Calculated band gaps for crystals of space group P-3m1

For 10 crystals of space group P-3m1, band gaps were computed using HSE06 in VASP 6.6.1, and the results are collected below. Geometries come from an earlier relaxation with PBEsol. Unlike the other columns, the mean atomic mass needs no calculation, only the formula.

| crystal | band gap (eV) | mean atomic mass (u) |
|---|---|---|
| LiTiS2 | 0.0 | 29.7 |
| CaZn2P2 | 1.5 | 46.6 |
| Ba3HfTi2O9 | 3.6 | 55.3 |
| Sc2O3 | 5.2 | 27.6 |
| La2O3 | 5.4 | 65.2 |
| YbYAl2O6 | 5.4 | 41.2 |
| Y2O3 | 5.8 | 45.2 |
| Cs2TiF6 | 7.2 | 47.5 |
| Cs2HfF6 | 9.7 | 62.0 |
| YF3 | 9.9 | 36.5 |

The band gap ranges from 0.0 eV for LiTiS2 to 9.9 eV for YF3. No clear relation between mean atomic mass and band gap shows up in this table.